## Electron affinity and band gap in sheets that contain molybdenum

Below are 9 sheets that contain molybdenum. For each, the table gives electron affinity and band gap, calculated with PBE in GPAW.

| crystal | electron affinity (eV) | band gap (eV) |
|---|---|---|
| WMoTe2Se2 | 3.673 | 1.234 |
| Mo3Te4Se2 | 3.774 | 1.196 |
| Mo3Se4S2 | 3.989 | 1.499 |
| W3MoS8 | 4.042 | 1.743 |
| Mo3Se2S4 | 4.120 | 1.572 |
| CrMoSn2Te6 | 4.754 | 0.213 |
| CrMoGe2Se6 | 4.997 | 0.180 |
| WMoO4 | 5.423 | 1.087 |
| NbMoS4 | 5.852 | 0.000 |

There is a tendency here. Crystals with a larger electron affinity mostly show a smaller band gap. W3MoS8 goes against this. Its electron affinity is larger than that of WMoTe2Se2, 4.042 eV against 3.673 eV. Yet its band gap is larger: 1.743 eV against 1.234 eV. Of the crystals listed, 5 contain selenium. On average their electron affinity is 4.111 eV, against 5.018 eV for the rest.